### Crystals with the zinc-blende structure: band gaps

Below are the band gaps of 9 crystals with the zinc-blende structure. They come from HSE03 calculations in VASP 6.6.1. All geometries had been optimized with PBE before this work. The mean atomic mass comes from the chemical formula, not from the calculations.

```
crystal  band gap (eV)  mean atomic mass (u)
SiC                2.0                    20
BAs                1.7                    43
CuCl               2.1                    49
MgSe               3.3                    52
ZnSe               2.1                    72
InAs               0.0                    95
InSb               0.0                   118
TlCl               3.9                   120
BiSb               0.0                   165
```

Here, knowing the band gap says little about the mean atomic mass.